Calculations with HSE06 in VASP gave the densities of states near the Fermi level shown below for 7 crystals that contain barium. The geometries used here come from an earlier relaxation with PBEsol. Unlike the other columns, the mean atomic mass is fixed by the formula alone.

| crystal | mean atomic mass (u) | DOS within 0.2 eV of the Fermi level (states/eV per atom) |
|---|---|---|
| Ba2MnCu2Se2O2 (I4/mmm) | 71.85 | 0.0 |
| Ba2NiPtSe6 (P-3m1) | 100.23 | 0.1 |
| BaSi2 (CdI2 type) | 64.50 | 0.2 |
| BaSi2 (C2/m) | 64.50 | 0.3 |
| BaInP (P6_3/mmc) | 94.37 | 0.4 |
| BaSi2 (P6/mmm) | 64.50 | 0.5 |
| BaHgP (P6_3/mmc) | 122.96 | 0.7 |

Of all entries, BaHgP has the highest density of states near the Fermi level (0.7 states/eV per atom). The lowest belongs to Ba2MnCu2Se2O2 (0.0 states/eV per atom). No clear relation between the density of states near the Fermi level and the mean atomic mass is apparent in these data.